**Exercise: density and volume per atom of crystals of space group P6_222**

Each row of the table is one of 8 crystals of space group P6_222. The columns give density and volume per atom, calculated with r2SCAN and the unnamed program.

| crystal | density (g/cm³) | volume per atom (Å³) |
|---|---|---|
| TiO2 | 2.245 | 19.7 |
| NbSi2 | 5.668 | 14.6 |
| ZnSe | 5.814 | 20.6 |
| CdSe | 6.203 | 25.6 |
| TaVSi4 | 7.027 | 13.6 |
| TaAl2 | 7.835 | 16.6 |
| HfSn2 | 10.330 | 22.3 |
| WSn2 | 12.001 | 19.4 |

Plotting the density against the volume per atom would give a scattered picture. In this table the two show no clear connection. We use one relation throughout. The density equals the mean atomic mass over the volume per atom. For mass in u and volume in Å³, a factor of 1.6605 converts the result to g/cm³. For WSn2 the density is 12.001 g/cm³, the highest value in the table. For TiO2 it is 2.245 g/cm³, the lowest value.